# Computed substitution energy and distance to the site's neighbours for tantalum-doped crystals

Below are 7 tantalum-doped crystals with their substitution energy and distance to the site's neighbours. All values were calculated with PET-OMat-S in UPET 0.3.1.

```
crystal    crystal structure                             defect  substitution energy (eV)  mean distance to neighbours (Å)
Nb3Pt                  Pm-3n         Ta-doped, cell of 32 atoms                    -0.042                             3.02
Nb3S4                 P6_3/m         Ta-doped, cell of 28 atoms                     0.175                             2.62
Hf5VC2N4                  Cm         Ta-doped, cell of 36 atoms                     1.670                             2.24
ScNbO4                Pmc2_1         Ta-doped, cell of 24 atoms                    -1.038                             2.08
ZrPtGe          half-Heusler         Ta-doped, cell of 24 atoms                     1.659                             2.61
Cu2WP2Cl2                  –  Ta-doped, sheet, cell of 28 atoms                    -1.090                             2.34
NbWS4                      –  Ta-doped, sheet, cell of 36 atoms                    -0.042                             2.46
```

As far as this table goes, knowing the distance to the site's neighbours of a crystal tells you little about its substitution energy.